The table lists the density and mean nearest-neighbour distance of 16 crystals of space group Pm. All values were calculated with AM05 in SIESTA.

```
crystal       density (g/cm³)  mean nearest-neighbour distance (Å)
HfTa2NbV2C4             10.85                                 2.13
Pd3RuSi2Ge2              8.72                                 2.46
Zn3CdO4                  5.98                                 2.00
Cd4Te3Se                 5.79                                 2.72
Zr3NiSi4                 5.73                                 2.49
CsTl3Pb4Br12             5.71                                 3.06
Ge5Sn2C                  5.44                                 2.37
Zn4Te2SeS                5.20                                 2.46
SiGe5Sn2                 5.05                                 2.51
VSbO5                    4.72                                 1.84
ScAlB2N4                 3.52                                 1.68
Cs2PNO6                  2.95                                 1.72
Rb2Se2SN2O3              2.88                                 1.78
Rb2PNO6                  2.60                                 1.68
Na2PNO6                  2.17                                 1.57
K2PNO6                   2.05                                 1.65
```

CsTl3Pb4Br12 shows the largest mean nearest-neighbour distance in the table, with 3.06 Å. Na2PNO6 lies at the other end, with 1.57 Å. Crystals with a higher density tend to have a larger mean nearest-neighbour distance. The trend does not hold for Zn3CdO4 relative to SiGe5Sn2. The density is higher for Zn3CdO4 (5.98 g/cm³) than for SiGe5Sn2 (5.05 g/cm³). The mean nearest-neighbour distance of Zn3CdO4 (2.00 Å) is nonetheless smaller than that of SiGe5Sn2 (2.51 Å). Another exception involves HfTa2NbV2C4 and CsTl3Pb4Br12. Here HfTa2NbV2C4 has a higher density, 10.85 g/cm³ versus 5.71 g/cm³. Its mean nearest-neighbour distance of 2.13 Å is still smaller than the 3.06 Å of CsTl3Pb4Br12.